## Crystals that contain nickel: net spin moment per atom and degree of spin polarisation near the Fermi level

I calculated the net spin moment per atom and degree of spin polarisation near the Fermi level for 8 crystals that contain nickel with BEEF-vdW, using VASP 6.6.1, and list the results below. The crystal structures were relaxed beforehand with PBEsol.

| crystal | structure | net moment per atom (μB) | degree of spin polarisation (%) |
|---|---|---|---|
| Co5Ni4 | I4/mmm | 1.172 | 71.4 |
| NdAl2Ni | Cmcm | 0.933 | 48.8 |
| GaCo4Ni3 | P4/mmm | 0.957 | 66.7 |
| Fe2Co5Ni2Si | P4/mmm | 1.212 | 59.5 |
| InNi3 | P6_3/mmc | 0.119 | 42.9 |
| MnNi5 | Cmmm | 1.023 | 30.9 |
| CoNi | WC type | 1.135 | 72.4 |
| Co3Ni2 | P-3m1 | 1.227 | 73.8 |

I find the largest value of net spin moment per atom for Co3Ni2, 1.227 μB, and the smallest for InNi3, 0.119 μB. I see a general tendency for degree of spin polarisation near the Fermi level and net spin moment per atom to increase together. NdAl2Ni goes against this. Its degree of spin polarisation near the Fermi level is higher than that of MnNi5 (48.8 % against 30.9 %), yet its net spin moment per atom is smaller (0.933 μB against 1.023 μB). Taking only the 5 crystals that contain cobalt, the mean net spin moment per atom is 1.141 μB, compared with 0.692 μB for all other entries.